## Exercise: mean nearest-neighbour distance and surface energy for films with (11-20) faces

We look at 10 films with (11-20) faces. The table gives their mean nearest-neighbour distance and surface energy. The values were calculated in UPET with PET-OMat-S.

| crystal | crystal structure | film | mean nearest-neighbour distance (Å) | surface energy (J/m²) |
|---|---|---|---|---|
| InAuTe2(11-20) | P3m1 | 9.3 Å | 2.7393 | 0.113 |
| SrPtAs(11-20) | P6_3/mmc | 10.7 Å | 2.6808 | 0.792 |
| Cd4Te2SeS(11-20) | R3m | 8.8 Å | 2.6660 | 0.181 |
| MgSe(11-20) | wurtzite | 4.2 Å | 2.5229 | 0.361 |
| SiGe2Pb(11-20) | R3m | 12.7 Å | 2.5128 | 0.508 |
| Be3CdSeS3(11-20) | R3m | 5.4 Å | 2.1468 | 0.241 |
| LuF3(11-20) | P-3m1 | 5.8 Å | 2.1322 | 0.489 |
| TaNbC2(11-20) | P-6m2 | 5.5 Å | 2.0764 | 1.859 |
| ScAlN2(11-20) | R-3m | 4.5 Å | 2.0249 | 2.764 |
| CrN(11-20) | WC type | 7.9 Å | 1.9595 | 2.478 |

Sort the crystals by mean nearest-neighbour distance. The surface energy then mostly falls. So a larger mean nearest-neighbour distance tends to mean a lower surface energy. The trend has exceptions. One is SrPtAs(11-20). Its mean nearest-neighbour distance is 2.6808 Å, above the 2.1468 Å of Be3CdSeS3(11-20). But its surface energy, 0.792 J/m², is higher than the 0.241 J/m² of Be3CdSeS3(11-20). ScAlN2(11-20) has the highest surface energy in the table, 2.764 J/m². The lowest surface energy belongs to InAuTe2(11-20), with 0.113 J/m².